**Shear modulus, density, Debye temperature and elastic constant C13 of crystals that contain arsenic**

This table covers 13 crystals that contain arsenic. Their shear modulus, density, Debye temperature and elastic constant C13 were calculated with PBE using CP2K 2026.2.

```
crystal            shear modulus (GPa)  density (g/cm³)  elastic Debye temperature (K)  C13 (GPa)
Nb3V3As2 (R32)                   88.03              7.9                         447.12        126
CdAs2O6 (P-31m)                  55.33              5.6                         459.29         61
CdSnAs2 (I-42d)                  22.12              5.3                         218.79         37
CdGeAs2 (I-42d)                  26.88              5.2                         251.99         41
GaInSbAs (R3m)                   26.38              5.2                         238.26         23
In2AsP (P3m1)                    26.90              4.9                         254.46         28
Ga4SbAs2P (I-42m)                38.88              4.9                         319.16         40
CdSiAs2 (I-42d)                  30.97              4.8                         287.38         46
SrAs2O6 (P-31m)                  56.08              4.6                         486.51         44
Ga2AsP (P3m1)                    43.70              4.5                         363.00         29
Al3SbAs2 (I-4m2)                 36.19              3.8                         345.82         43
AlB2AsP2 (P3m1)                  86.83              3.3                         673.46         42
KAsS2 (R-3m)                     29.42              3.1                         352.34         26
```

In this set the elastic constant C13 is highest for Nb3V3As2 (126 GPa) and lowest for GaInSbAs (23 GPa). In most cases, a crystal whose elastic constant C13 is higher also has a higher shear modulus. Against the trend, CdSnAs2 combines a higher elastic constant C13 than KAsS2 (37 GPa versus 26 GPa) with a lower shear modulus (22.12 GPa versus 29.42 GPa).